**Mean nearest-neighbour distance, density and band gap of crystals that contain boron**

Take 18 crystals that contain boron. Their mean nearest-neighbour distance, density and band gap were worked out with revPBE in GPAW 26.7.0, and that is what the table shows. Unlike the other columns, the mean atomic mass follows from the formula alone. Band gaps calculated with revPBE usually come out smaller than measured ones.

```json
[
  {"crystal": "W2SiB", "structure": "P-6m2", "mean nearest-neighbour distance (Å)": 2.3550, "density (g/cm³)": 12.68, "mean atomic mass (u)": 101.64, "band gap (eV)": 0.000},
  {"crystal": "InBAs2", "structure": "P-4m2", "mean nearest-neighbour distance (Å)": 2.3139, "density (g/cm³)": 5.40, "mean atomic mass (u)": 68.87, "band gap (eV)": 0.000},
  {"crystal": "AlBAs2", "structure": "P-4m2", "mean nearest-neighbour distance (Å)": 2.2495, "density (g/cm³)": 4.13, "mean atomic mass (u)": 46.91, "band gap (eV)": 0.617},
  {"crystal": "InBAsP", "structure": "R3m", "mean nearest-neighbour distance (Å)": 2.1726, "density (g/cm³)": 4.74, "mean atomic mass (u)": 57.88, "band gap (eV)": 0.000},
  {"crystal": "InBP2", "structure": "P3m1", "mean nearest-neighbour distance (Å)": 2.1523, "density (g/cm³)": 4.17, "mean atomic mass (u)": 46.89, "band gap (eV)": 0.000},
  {"crystal": "B2SbAs", "structure": "P3m1", "mean nearest-neighbour distance (Å)": 2.1484, "density (g/cm³)": 5.55, "mean atomic mass (u)": 54.58, "band gap (eV)": 0.641},
  {"crystal": "GaBP2", "structure": "P3m1", "mean nearest-neighbour distance (Å)": 2.1071, "density (g/cm³)": 3.57, "mean atomic mass (u)": 35.62, "band gap (eV)": 0.403},
  {"crystal": "MgNi3B", "structure": "Pm-3m", "mean nearest-neighbour distance (Å)": 2.1067, "density (g/cm³)": 5.95, "mean atomic mass (u)": 42.24, "band gap (eV)": 0.000},
  {"crystal": "VB2", "structure": "P6/mmm", "mean nearest-neighbour distance (Å)": 1.9301, "density (g/cm³)": 5.03, "mean atomic mass (u)": 24.19, "band gap (eV)": 0.000},
  {"crystal": "GaBPN", "structure": "P3m1", "mean nearest-neighbour distance (Å)": 1.7966, "density (g/cm³)": 4.21, "mean atomic mass (u)": 31.38, "band gap (eV)": 0.361},
  {"crystal": "Al2GaB3P3N3", "structure": "P31m", "mean nearest-neighbour distance (Å)": 1.7887, "density (g/cm³)": 3.35, "mean atomic mass (u)": 24.25, "band gap (eV)": 0.942},
  {"crystal": "AlBPN", "structure": "P3m1", "mean nearest-neighbour distance (Å)": 1.7851, "density (g/cm³)": 2.91, "mean atomic mass (u)": 20.69, "band gap (eV)": 1.277},
  {"crystal": "Al2BN3", "structure": "I-4m2", "mean nearest-neighbour distance (Å)": 1.7847, "density (g/cm³)": 3.23, "mean atomic mass (u)": 17.80, "band gap (eV)": 2.995},
  {"crystal": "B2AsN", "structure": "P3m1", "mean nearest-neighbour distance (Å)": 1.7403, "density (g/cm³)": 4.57, "mean atomic mass (u)": 27.64, "band gap (eV)": 0.000},
  {"crystal": "InBN2", "structure": "P3m1", "mean nearest-neighbour distance (Å)": 1.7201, "density (g/cm³)": 5.87, "mean atomic mass (u)": 38.41, "band gap (eV)": 0.769},
  {"crystal": "B6AsP2N3", "structure": "P31m", "mean nearest-neighbour distance (Å)": 1.7180, "density (g/cm³)": 3.62, "mean atomic mass (u)": 20.31, "band gap (eV)": 0.470},
  {"crystal": "B2PN", "structure": "P3m1", "mean nearest-neighbour distance (Å)": 1.7074, "density (g/cm³)": 3.08, "mean atomic mass (u)": 16.65, "band gap (eV)": 0.566},
  {"crystal": "BPO4", "structure": "I-4", "mean nearest-neighbour distance (Å)": 1.4951, "density (g/cm³)": 2.58, "mean atomic mass (u)": 17.63, "band gap (eV)": 7.232}
]
```

There is a tendency here: where the mean nearest-neighbour distance is larger, the mean atomic mass is usually higher too. An exception is VB2: its mean nearest-neighbour distance is larger than that of InBN2 (1.9301 Å against 1.7201 Å), yet its mean atomic mass is lower (24.19 u against 38.41 u). If you run down the column, W2SiB has the largest mean nearest-neighbour distance at 2.3550 Å, and BPO4 has the smallest at 1.4951 Å.